I calculated the bulk moduli of 9 crystals that contain cadmium with Stillinger-Weber in LAMMPS and list the results in the table below. I list the mean atomic mass for reference. It follows from the chemical formula rather than from the calculations.

```
crystal        structure  bulk modulus (GPa)  mean atomic mass (u)
ZnCdHg2S4           P3m1               76.27                  88.4
Zn4CdSeS4             Cm               75.23                  58.1
Zn3Cd3TeSe3S2         Cm               65.72                  80.2
Cd5Hg2TeS6           R3m               61.20                  91.7
Cd4TeSeS2            I-4               54.04                  90.0
CdHg4Te5            Imm2               42.37                 155.3
Zn2CdTe3            P3m1               49.78                 104.3
Cd5Hg3Te6SeS          P1               45.34                 127.5
Cd4HgSe5             I-4               53.14                 104.5
```

ZnCdHg2S4 shows the highest bulk modulus in the table, 76.27 GPa, while CdHg4Te5 shows the lowest, 42.37 GPa. As a rule, though not without exceptions, the crystals with a higher mean atomic mass are those whose bulk modulus is lower. Compare ZnCdHg2S4 and Zn4CdSeS4. The mean atomic mass of ZnCdHg2S4 is higher (88.4 u against 58.1 u), but its bulk modulus is higher (76.27 GPa against 75.23 GPa), contrary to the tendency. For ZnCdHg2S4 and Cd4TeSeS2, the bulk moduli (76.27 GPa and 54.04 GPa) differ clearly, although the mean atomic masses (88.4 u and 90.0 u) are nearly the same. I find a mean bulk modulus of 66.75 GPa for the 4 crystals that contain zinc, and of 51.22 GPa for all others.